## Table of substitution energy and distance to the site's neighbours for point defects in crystals that contain silicon

Listed are 11 point defects in crystals that contain silicon. For each, substitution energy and distance to the site's neighbours were calculated with PBEsol, using the unnamed code.

| crystal | crystal structure | defect | substitution energy (eV) | mean distance to neighbours (Å) |
|---|---|---|---|---|
| TiSiGe | F222 | As-doped, cell of 36 atoms | -0.07 | 2.7387 |
| WMo2Si6 | C222 | Ga-doped, cell of 36 atoms | 0.23 | 2.6329 |
| Si | Ia-3 | Ga-doped, cell of 64 atoms | 0.25 | 2.4433 |
| MoSi5C6 | Cm | B-doped, cell of 36 atoms | 0.30 | 2.0549 |
| ZrSiC2 | P6_3mc | Ta-doped, cell of 32 atoms | 0.44 | 2.0429 |
| MoSi2 | I4/mmm | W-doped, cell of 27 atoms | 0.46 | 2.6059 |
| ScCuSi | P-62m | Ti-doped, cell of 27 atoms | 0.49 | 2.9334 |
| SiB3 | Imma | Se-doped, cell of 64 atoms | 0.50 | 2.0592 |
| Si3Ge3Sn2 | P3m1 | In-doped, cell of 32 atoms | 0.64 | 2.6889 |
| TiCo2NiSi5 | Imm2 | Zr-doped, cell of 36 atoms | 0.64 | 2.6447 |
| ZrSiO4 | I4_1/amd | B-doped, cell of 48 atoms | 3.78 | 1.4839 |

Among the crystals listed, substitution energy is highest for B-doped ZrSiO4 and lowest for As-doped TiSiGe, with 3.78 eV and -0.07 eV respectively. Substitution energy and distance to the site's neighbours show no clear relation in this table. The defects are neutral. Their energies refer to atoms exchanged with the pure elements.